## Table of formation energy, density and volume per atom for crystals that contain arsenic

For 9 crystals that contain arsenic, the formation energy, density and volume per atom were calculated with PET-MAD-S 1.6 using UPET 0.3.1. The values are given below. Unlike the other columns, the mean atomic mass is taken from the formula rather than from the calculations.

```
crystal      structure  formation energy (eV/atom)  density (g/cm³)  mean atomic mass (u)  volume per atom (Å³)
Ga4Sb3As          P3m1                       −0.25            5.448                  89.9                27.398
In4As2PN         P-42m                       −0.20            5.664                  81.8                23.972
Al2GaIn4As7         C2                       −0.44            5.076                  79.1                25.877
Al3Ga2Sb4As        R3m                       −0.30            4.654                  78.2                27.916
ScAlIn2As4        P3m1                       −0.58            4.612                  75.2                27.059
GaAs              Pa-3                       −0.28            5.684                  72.3                21.130
AlBAs2            C2/m                       −0.06            4.297                  46.9                18.127
CuAsN2              C2                        0.50            6.040                  41.6                11.442
Al4As2PN           R3m                       −0.59            3.320                  37.8                18.928
```

A higher mean atomic mass mostly goes together with a larger volume per atom in this table. A counterexample is given by In4As2PN and Al3Ga2Sb4As. Although In4As2PN has the higher mean atomic mass (81.8 u against 78.2 u), a smaller volume per atom is obtained for it (23.972 Å³ against 27.916 Å³).